Using GPAW 26.7.0 with PBEsol, we obtained the Debye temperature, elastic constant C33, elastic constant C44 and effective electron mass of 7 crystals that contain lithium, listed below.

```
crystal	structure	elastic Debye temperature (K)	C33 (GPa)	C44 (GPa)	electron mass (mₑ)
SrLiAs	P-6m2	307	90	19	0.77
NaLi5As2	P3m1	401	62	19	0.33
NaLi5Sb2	P3m1	315	59	14	0.31
LiGaSe2	I-42d	231	53	25	0.23
LiInSe2	P-4m2	196	42	16	0.15
LiMgSb	P6_3mc	251	42	15	0.29
BaLiBi	P6_3/mmc	201	40	26	0.30
```

The effective electron mass is largest for SrLiAs (0.77 mₑ) and smallest for LiInSe2 (0.15 mₑ). Crystals with a larger effective electron mass tend to have a higher Debye temperature as well. For SrLiAs and NaLi5As2 the pattern is reversed: SrLiAs leads in effective electron mass (0.77 mₑ against 0.33 mₑ), yet its Debye temperature is lower (307 K against 401 K).